The table below lists the calculated density, mean nearest-neighbour distance and formation energy of 11 crystals of space group I4/m. All values were obtained with SevenNet-l3i5 in SevenNet.

| crystal | density (g/cm³) | mean nearest-neighbour distance (Å) | formation energy (eV/atom) |
|---|---|---|---|
| Ni4Mo | 9.40 | 2.5366 | −0.1162 |
| Sr2TiNbO6 | 5.30 | 2.1361 | −2.9625 |
| Sr2TiSnO6 | 5.60 | 2.1176 | −2.6777 |
| Sr2TiRuO6 | 5.64 | 2.1091 | −2.4696 |
| Ba2TaBiO6 | 7.78 | 2.2085 | −2.5405 |
| Nb4VN5 | 7.73 | 2.1230 | −0.9285 |
| Sr2LiReO6 | 6.09 | 2.0625 | −2.3360 |
| Ba4CaO5 | 5.42 | 2.6010 | −2.5370 |
| Ti4CrN5 | 5.49 | 2.0945 | −1.4821 |
| Ru4W | 13.56 | 2.7193 | 0.0202 |
| HfTiPb2O6 | 9.19 | 2.1376 | −2.4236 |

Among these crystals, Ru4W has the highest density (13.56 g/cm³), while Sr2TiNbO6 has the lowest (5.30 g/cm³). The density and the formation energy tend to rise together: a higher density usually comes with a higher formation energy. Not every pair follows the rule. For Ba2TaBiO6 the density is 7.78 g/cm³ and for Ti4CrN5 it is 5.49 g/cm³, yet the formation energy of Ba2TaBiO6 (−2.5405 eV/atom) is lower than that of Ti4CrN5 (−1.4821 eV/atom). The density is almost equal for Ba2TaBiO6 (7.78 g/cm³) and Nb4VN5 (7.73 g/cm³), whereas the formation energy is −2.5405 eV/atom for the former and −0.9285 eV/atom for the latter. If the table is split into the 4 crystals that contain strontium and the remainder, the mean density is 5.66 g/cm³ in the first group and 8.37 g/cm³ in the second.